Crystals of space group P4/nmm that contain titanium: calculated density and lattice parameter a

Calculated values of the density and lattice parameter a are reported here for 9 crystals of space group P4/nmm that contain titanium. All calculations were carried out in GPAW 26.7.0 at the PBEsol level.

\begin{tabular}{lrr}
\hline
crystal & density (g/cm³) & a (Å) \\
\hline
TiPdGe & 8.09 & 3.740 \\
TiNi & 6.73 & 3.063 \\
LiTi & 2.54 & 2.806 \\
YTiGe & 5.70 & 4.011 \\
TiTa2N & 12.69 & 3.123 \\
KTiBiO4 & 6.19 & 3.814 \\
TiGeSb & 7.33 & 3.673 \\
TiV2N & 5.93 & 3.001 \\
TiWN & 11.60 & 3.018 \\
\hline
\end{tabular}

The smallest lattice parameter a was calculated for LiTi and the largest for YTiGe, with values of 2.806 Å and 4.011 Å respectively. No consistent trend of the lattice parameter a with the density could be identified in the table. The 3 crystals that contain germanium have a mean lattice parameter a of 3.808 Å. For the others, the mean is 3.138 Å.